# Crystals that contain nitrogen: calculated band gap, volume per atom, density and formation energy

Calculations with revPBE+D3(BJ) in CP2K 2026.2 supplied the band gap, volume per atom, density and formation energy shown here for 10 crystals that contain nitrogen.

\begin{tabular}{lrrrr}
\hline
crystal & band gap (eV) & volume per atom (Å³) & density (g/cm³) & formation energy (eV/atom) \\
\hline
In3SbPN (P3m1) & 0.0 & 24.715 & 5.72 & 0.18 \\
Al6As2PN3 (Cm) & 0.3 & 14.739 & 3.61 & -0.68 \\
ZnSnN2 (P3m1) & 0.0 & 13.705 & 6.42 & 0.17 \\
Ge3N4 (P6\_3/m) & 2.2 & 12.476 & 5.21 & -0.07 \\
Ga4InN5 (I-4m2) & 1.0 & 12.320 & 6.25 & -0.37 \\
Si2PbN4 (Cc) & 1.0 & 11.737 & 6.46 & -0.21 \\
Si2GeN4 (P2\_1/m) & 3.9 & 10.978 & 3.99 & -0.80 \\
ZnSiN2 (P3m1) & 0.9 & 10.354 & 4.87 & -0.52 \\
Si3N4 (P6\_3/m) & 4.3 & 10.292 & 3.23 & -1.18 \\
Si2GeN4 (Cc) & 3.6 & 10.042 & 4.37 & -0.76 \\
\hline
\end{tabular}

Values of formation energy range from -1.18 eV/atom for Si3N4 up to 0.18 eV/atom for In3SbPN. Crystals with a higher density mostly have a higher formation energy as well, though not without exceptions. Consider Si2PbN4 and In3SbPN. Although the density of Si2PbN4 is higher (6.46 g/cm³ against 5.72 g/cm³), its formation energy is lower: -0.21 eV/atom against 0.18 eV/atom. Of the entries, 5 contain silicon. Their mean formation energy is -0.69 eV/atom, against -0.15 eV/atom for the remainder.